# Computed elastic constant C44, density of states near the Fermi level and Debye temperature across crystals that contain tungsten

What follows is a table of elastic constant C44, density of states near the Fermi level and Debye temperature for 11 crystals that contain tungsten, computed with r2SCAN in VASP 6.6.1.

| crystal | structure | C44 (GPa) | DOS within 0.2 eV of the Fermi level (states/eV per atom) | elastic Debye temperature (K) |
|---|---|---|---|---|
| Ni4W | I4/m | 154 | 0.87 | 431.99 |
| WO | Pm-3m | 83 | 0.79 | 419.93 |
| NbW | Fd-3m | 55 | 0.66 | 302.92 |
| Nb4W5 | P-3m1 | 107 | 0.55 | 332.54 |
| WC | rock salt | 128 | 0.52 | 513.02 |
| V2W | cubic Laves | 96 | 0.50 | 411.92 |
| WMo | CsCl type | 128 | 0.47 | 414.42 |
| TaW2N3 | R32 | 164 | 0.45 | 544.06 |
| NbWC2 | P4/mmm | 167 | 0.40 | 622.00 |
| BaWO3 | cubic perovskite | 83 | 0.34 | 461.55 |
| HfWC | P3m1 | 125 | 0.24 | 406.35 |

NbWC2 has the highest Debye temperature here (622.00 K), and NbW the lowest (302.92 K). There is a tendency for elastic constant C44 and Debye temperature to rise together: where the elastic constant C44 is higher, the Debye temperature is usually higher too. An exception shows up with HfWC, whose elastic constant C44 of 125 GPa is higher than that of BaWO3 (83 GPa). Its Debye temperature, 406.35 K, is nonetheless lower than the 461.55 K of BaWO3. Splitting the table, the 3 crystals that contain carbon average 513.79 K in Debye temperature, and the others 414.92 K.